**The electron affinity, ionisation energy and band gap of films with (11-20) faces, calculated**

Listed below are 10 films with (11-20) faces with their electron affinity, ionisation energy and band gap. All values were calculated with PBE, using SIESTA. Before these calculations, each structure was relaxed using PBEsol.

| crystal | crystal structure | film | electron affinity (eV) | ionisation energy (eV) | band gap (eV) |
|---|---|---|---|---|---|
| MnCdTe2(11-20) | P3m1 | 6.8 Å | 4.4 | 4.824 | 0.445 |
| ZnSiN2(11-20) | R3m | 7.7 Å | 4.2 | 5.455 | 1.269 |
| BiSb(11-20) | R3m | 13.3 Å | 4.1 | 4.296 | 0.227 |
| AlAuO2(11-20) | R-3m | 4.3 Å | 3.8 | 4.710 | 0.863 |
| CdHg2Te3(11-20) | P3m1 | 6.9 Å | 3.7 | 4.983 | 1.298 |
| In3Sb2As(11-20) | P3m1 | 9.0 Å | 3.7 | 4.555 | 0.877 |
| Zn2TeS(11-20) | R3m | 6.1 Å | 3.6 | 5.481 | 1.918 |
| GaInSb2(11-20) | P3m1 | 4.5 Å | 3.5 | 4.894 | 1.354 |
| MgCd3Te2S2(11-20) | R3m | 4.3 Å | 3.2 | 5.768 | 2.535 |
| ZrSiC2(11-20) | R3m | 6.6 Å | 2.5 | 3.259 | 0.727 |

MgCd3Te2S2(11-20) has the highest ionisation energy in the table, at 5.768 eV, and ZrSiC2(11-20) the lowest, at 3.259 eV. Crystals with a higher ionisation energy mostly have a larger band gap as well. One exception: MnCdTe2(11-20) has a higher ionisation energy than In3Sb2As(11-20), 4.824 eV against 4.555 eV, but a smaller band gap, 0.445 eV against 0.877 eV. Likewise for ZnSiN2(11-20) and GaInSb2(11-20). The ionisation energy of ZnSiN2(11-20) is higher (5.455 eV against 4.894 eV), but its band gap is smaller (1.269 eV against 1.354 eV). Among the crystals, the 4 that contain tellurium average 5.264 eV in ionisation energy. The others average 4.528 eV.